Crystals of two elements: elastic constant C13, mean nearest-neighbour distance and heat capacity at 300 K

For 8 crystals of two elements, the elastic constant C13, mean nearest-neighbour distance and heat capacity at 300 K were calculated with PET-OMAD-S in UPET and collected in the table below.

| crystal | C13 (GPa) | mean nearest-neighbour distance (Å) | isobaric heat capacity at 300 K (J/(K·mol of atoms)) |
|---|---|---|---|
| BaGe2 (CdI2 type) | 30.9 | 2.817 | 24.78 |
| Si3Sn (R3m) | 40.7 | 2.427 | 21.52 |
| AlAg (R-3m) | 71.3 | 2.760 | 24.32 |
| ZrH2 (I4/mmm) | 112.1 | 2.064 | 10.31 |
| CrSi2 (P6_422) | 121.5 | 2.454 | 20.65 |
| Ta2Co (I4/mcm) | 145.8 | 2.543 | 24.12 |
| NbPd3 (I4/mmm) | 163.6 | 2.743 | 24.39 |
| MoP (WC type) | 185.7 | 2.439 | 21.33 |

Of the crystals listed, BaGe2 had the highest heat capacity at 300 K, 24.78 J/(K·mol of atoms), and ZrH2 had the lowest heat capacity at 300 K, 10.31 J/(K·mol of atoms). The table showed a tendency for crystals of larger mean nearest-neighbour distance to have a higher heat capacity at 300 K. The tendency did not hold for CrSi2 and Si3Sn. With a larger mean nearest-neighbour distance (2.454 Å against 2.427 Å), CrSi2 nevertheless had the lower heat capacity at 300 K of the two (20.65 J/(K·mol of atoms) against 21.52 J/(K·mol of atoms)).